Below are minimum optical phonon frequency, volume per atom and shear modulus of 19 crystals of space group Pmm2. None of the values is measured. They were computed in LAMMPS with EAM.

| crystal | min. optical phonon at Γ (cm⁻¹) | volume per atom (Å³) | shear modulus (GPa) |
|---|---|---|---|
| Fe2CoNi4Pt | 112.1 | 11.353 | 61 |
| Fe3CoNi7Pd | 96.1 | 11.505 | 61 |
| Fe3CoNi5Pt3 | 74.2 | 11.657 | 55 |
| Ni6PdPt | 93.7 | 11.717 | 60 |
| FeCo2Ni4Au | 106.2 | 11.769 | 56 |
| Fe2Ni4PdPt | 104.0 | 11.904 | 54 |
| Fe2CoCu3Pt2 | 92.9 | 12.019 | 46 |
| Fe3CoNi4Pt4 | 66.8 | 12.029 | 51 |
| Fe2CoNi2Pt3 | 83.2 | 12.229 | 49 |
| Fe2Ni3PdPt2 | 92.9 | 12.341 | 53 |
| Cu7Pd | 55.9 | 12.397 | 34 |
| FeNi4Pd2Pt | 102.1 | 12.408 | 51 |
| FeNiCuPd | 82.6 | 12.505 | 42 |
| Fe2Ni2PdPt3 | 85.7 | 12.791 | 55 |
| Fe3Pd5 | 82.3 | 13.627 | 54 |
| Ti7CoCu8 | 34.7 | 14.449 | 31 |
| AgAuPd2 | 66.6 | 15.797 | 40 |
| ZrPd6Mo | 58.6 | 16.259 | 28 |
| Ag7Pd | 50.4 | 16.849 | 33 |

Sorting by volume per atom roughly reverses the order by shear modulus. The crystals with a larger volume per atom mostly show a lower shear modulus. Fe2Ni2PdPt3 goes against this trend. Its volume per atom is larger than that of Fe2CoCu3Pt2, 12.791 Å³ against 12.019 Å³. Yet its shear modulus is higher, 55 GPa against 46 GPa. Fe3Pd5 and Fe2CoNi2Pt3 form another exception. Fe3Pd5 has the larger volume per atom, at 13.627 Å³ against 12.229 Å³. Yet its shear modulus is higher, at 54 GPa against 49 GPa.